Crystals of four elements and their bulk modulus and volume per atom

For 16 crystals of four elements we ran PET-MAD-S 1.6 calculations in UPET. The table shows the resulting bulk modulus and volume per atom.

\begin{tabular}{lrr}
\hline
crystal & bulk modulus (GPa) & volume per atom (Å³) \\
\hline
Al5InAs3P3 (Cm) & 70 & 22.526 \\
Mg3CdTe3S (Pmm2) & 41 & 30.875 \\
Ga3Au2Ir2Sn3 (Pm) & 97 & 19.597 \\
Zr4HfTa2N7 (C2/m) & 225 & 11.648 \\
Y2ScInN4 (P2/m) & 168 & 13.307 \\
LuAgSb4O12 (P-1) & 101 & 13.748 \\
Y3AlCdS7 (P6\_3) & 58 & 21.304 \\
Cs4SnPb3I12 (I4/m) & 16 & 48.797 \\
Cd6Te3Se2S (C2/m) & 59 & 25.009 \\
BaSrCl2F2 (R-3m) & 30 & 25.579 \\
TiSn3TeS7 (R3m) & 46 & 24.141 \\
Zn3Cd4Te6Se (R3m) & 42 & 31.351 \\
AlGaIn4Sb6 (P3m1) & 45 & 33.026 \\
Al5SbAs2P2 (P1) & 67 & 23.101 \\
MgCdHgS3 (P3m1) & 57 & 24.743 \\
W2MoSiC2 (Amm2) & 267 & 12.100 \\
\hline
\end{tabular}

On the whole, a higher bulk modulus goes with a smaller volume per atom in this table. Expect some exceptions. The tendency does not hold for AlGaIn4Sb6 and BaSrCl2F2. The bulk modulus of AlGaIn4Sb6 is 45 GPa and that of BaSrCl2F2 is 30 GPa, but the volume per atom of AlGaIn4Sb6 (33.026 Å³) is larger than that of BaSrCl2F2 (25.579 Å³). Cd6Te3Se2S is also an exception when compared with TiSn3TeS7. Its bulk modulus is higher, 59 GPa compared with 46 GPa, while its volume per atom is larger, 25.009 Å³ compared with 24.141 Å³. W2MoSiC2 comes out on top in bulk modulus, at 267 GPa, while Cs4SnPb3I12 sits at the bottom with 16 GPa.